### Calculated formation energies of crystals that contain tellurium

For 9 crystals that contain tellurium, the formation energies were computed at the PBEsol level with GPAW. The results are collected in the table. The column of mean atomic masses is taken from the formulas and does not stem from the calculations.

| crystal | structure | mean atomic mass (u) | formation energy (eV/atom) |
|---|---|---|---|
| Zr2GaBiTe2 | P-4m2 | 119.4 | -0.74 |
| AlGaTeS2 | P4_3 | 57.7 | -0.71 |
| SnPb2TeSe2 | P-3m1 | 136.4 | -0.43 |
| SnPb3Te2Se2 | Pm | 144.2 | -0.41 |
| AlInTe2 | I4/mcm | 99.3 | -0.34 |
| VNiTe4 | P2_1/m | 103.3 | -0.28 |
| NbSn2Te6 | C2/m | 121.8 | -0.20 |
| Ge5Te2Se2S | Imm2 | 80.8 | -0.17 |
| Au2Ge2Te5 | P3m1 | 130.8 | -0.09 |

Among the crystals listed, Au2Ge2Te5 has the highest formation energy, at -0.09 eV/atom, and Zr2GaBiTe2 the lowest, at -0.74 eV/atom. No clear relation between the mean atomic mass and the formation energy is apparent in this table.

Such calculations give no indication of whether every one of these crystals can be made, and some of them exist only on paper.